Gap between filled and empty levels and maximum atomic spin moment of point defects in crystals that contain chlorine

Below are calculated gap between filled and empty levels and maximum atomic spin moment for 9 point defects in crystals that contain chlorine. Method: PBE0@PBE, program: GPAW. Before these calculations, the structures had been relaxed with r2SCAN.

```
crystal   crystal structure                             defect  gap between filled and empty levels (eV)  max. spin moment of an atom (μB)
KNa4Cl5                R-3m         Cd-doped, cell of 30 atoms                                      1.55                             0.252
PbClF                P4/nmm         Se-doped, cell of 24 atoms                                      1.91                             0.337
K2PtCl4              P4/mmm         Sb-doped, cell of 28 atoms                                      2.38                             0.298
K2PdCl4              P4/mmm       Cl vacancy, cell of 27 atoms                                      2.56                             0.589
CsClO3               P2_1/m                             25% Se                                      2.95                             0.145
KClO3                   R3m       Cl vacancy, cell of 44 atoms                                      4.14                             0.269
BaClF                P4/nmm       Cl vacancy, cell of 23 atoms                                      1.78                             0.015
Cs2TeCl6              Fm-3m       Cl vacancy, cell of 35 atoms                                      2.28                             0.288
CaCl2                  Pnnm  Cl interstitial, cell of 25 atoms                                      2.47                             0.247
```

Of all the crystals here, the Cl vacancy in BaClF has the smallest maximum atomic spin moment, 0.015 μB, and the Cl vacancy in K2PdCl4 the largest, 0.589 μB. Gap between filled and empty levels and maximum atomic spin moment show no clear connection in this set of crystals.